### Silicon-doped crystals that contain nitrogen compared by substitution energy and change in volume per atom

The table below lists the substitution energy and change in volume per atom of 12 silicon-doped crystals that contain nitrogen. I calculated all values with PBEsol in VASP.

| crystal | crystal structure | defect | substitution energy (eV) | change in volume (%) |
|---|---|---|---|---|
| Sc3Al2N5 | C2/m | Si-doped, cell of 30 atoms | 7.36 | 6.05 |
| YScGaN3 | P3m1 | Si-doped, cell of 24 atoms | -0.37 | -2.25 |
| Sc3Te3N | P-62m | Si-doped, cell of 28 atoms | 3.31 | 1.75 |
| In5BP2N4 | P3m1 | Si-doped, cell of 36 atoms | -0.94 | -2.05 |
| AlGaIn2N4 | P3m1 | Si-doped, cell of 32 atoms | 1.47 | 0.05 |
| Ga4AsN3 | P-43m | Si-doped, cell of 32 atoms | -1.04 | -0.89 |
| AlGa4N5 | R3m | Si-doped, cell of 40 atoms | 0.15 | -0.30 |
| Ga2PN | P3m1 | Si-doped, cell of 32 atoms | 1.90 | 4.17 |
| GaIn5As2N4 | P31m | Si-doped, cell of 36 atoms | 1.53 | -0.30 |
| YSc3InN5 | R3m | Si-doped, cell of 30 atoms | 5.93 | 4.40 |
| Zr2HfCN2 | P-3m1 | Si-doped, cell of 24 atoms | 3.58 | 4.04 |
| Al5GaN6 | P3m1 | Si-doped, cell of 48 atoms | 6.56 | 3.28 |

I see a general tendency for the change in volume per atom to be larger when the substitution energy is higher. It is a tendency, not a law. The rule does not hold for Si-doped YScGaN3 compared with Si-doped Ga4AsN3. Its substitution energy is higher (-0.37 eV versus -1.04 eV), but its change in volume per atom is smaller (-2.25 % versus -0.89 %). The largest change in volume per atom in the table belongs to Si-doped Sc3Al2N5, at 6.05 %, and the smallest to Si-doped YScGaN3, at -2.25 %. I treat the defects as neutral and quote their energies for atoms exchanged with the pure elements.